### Crystals that contain germanium: calculated effective electron mass and band gap

For 7 crystals that contain germanium, the effective electron mass and band gap given below were computed with GPAW at the PBEsol level.

```
crystal,structure,electron mass (mₑ),band gap (eV)
GeF2,P2_12_12_1,0.93,3.8
SiGeO4,Fmmm,0.51,3.7
HfSi2Ge4SnO16,C2/m,0.30,2.1
Ge3SnSe8,P-4,0.36,1.3
Cd4SiGeO8,P3m1,0.25,1.0
Ge5PbC6,P3m1,0.39,0.9
GePb3Te4,R3m,0.13,0.7
```

In general, the band gap is larger where the effective electron mass is larger, although the relation is not strict. One departure from the trend concerns Ge5PbC6 and HfSi2Ge4SnO16: the effective electron mass of Ge5PbC6 is larger (0.39 mₑ versus 0.30 mₑ), yet its band gap (0.9 eV) is smaller than that of HfSi2Ge4SnO16 (2.1 eV). The largest effective electron mass in the table, 0.93 mₑ, belongs to GeF2, and the smallest, 0.13 mₑ, to GePb3Te4.